Below are change in volume per atom, substitution energy and distance to the site's neighbours of 6 point defects in crystals that contain oxygen, all computed with PBEsol in Quantum ESPRESSO.

```
crystal,crystal structure,defect,change in volume (%),substitution energy (eV),mean distance to neighbours (Å)
RuO2,rutile,"F-doped, cell of 24 atoms",0.9,-0.3,2.0797
MnMoO4,P2/c,"V-doped, cell of 24 atoms",-4.0,-1.1,1.9195
Ca3PbO,Pm-3m,"Cl-doped, cell of 35 atoms",3.9,3.8,2.6502
Al6O,R-3m,"F-doped, cell of 28 atoms",1.1,1.5,1.9628
Na3SbO3,I-43m,"P-doped, cell of 28 atoms",4.5,5.1,2.4346
Si2N2O,Cmc2_1,"S-doped, cell of 30 atoms",2.6,4.9,2.2287
```

The substitution energy is highest for P-doped Na3SbO3, at 5.1 eV, and lowest for V-doped MnMoO4, at −1.1 eV. A higher substitution energy tends to go with a larger change in volume per atom. Against this tendency, the substitution energy of S-doped Si2N2O exceeds that of Cl-doped Ca3PbO (4.9 eV against 3.8 eV), while its change in volume per atom is smaller: 2.6 % against 3.9 %. All defects are neutral, with energies referring to atoms exchanged with the pure elements.